# Maximum gap near the Fermi level, change in volume per atom and distance to the site's neighbours for a set of point defects in crystals that contain phosphorus

For 10 point defects in crystals that contain phosphorus, we calculated the maximum gap near the Fermi level, change in volume per atom and distance to the site's neighbours with PBEsol, using the unnamed plane-wave code. The results are collected in the table below.

```
crystal,crystal structure,defect,max. gap near the Fermi level (eV),change in volume (%),mean distance to neighbours (Å)
Zn3P2,P4_2/nmc,"Ag-doped, cell of 40 atoms",0.2,0.114,2.47
Ga4In2As3P3,P1,"Al-doped, cell of 36 atoms",0.7,-1.123,2.43
Li3P,P6_3/mmc,"Cd-doped, +2% biaxial strain in the (0001) plane, cell of 72 atoms",0.4,0.021,2.79
Ga5As3P2,R3m,"Bi-doped, cell of 40 atoms",0.4,1.778,2.61
CdSiP2,I-42d,"Se-doped, cell of 32 atoms",0.5,2.198,2.49
Cu2AgPS4,I-42m,"Hg-doped, cell of 32 atoms",0.8,3.675,2.54
GaP,zinc blende,6.25% Bi,1.1,2.838,2.62
B3P2N,Cmc2_1,"S-doped, cell of 48 atoms",1.4,2.396,1.88
AlIn3P4,P-42m,"12.5% Se, −2.4% biaxial strain in the (001) plane",0.8,2.069,2.65
Ga3InP4,Amm2,"Cd-doped, cell of 32 atoms",0.9,-0.347,2.47
```

No clear tendency links the maximum gap near the Fermi level to the distance to the site's neighbours in this table. The distance to the site's neighbours ranges from 1.88 Å for S-doped B3P2N to 2.79 Å for Cd-doped Li3P.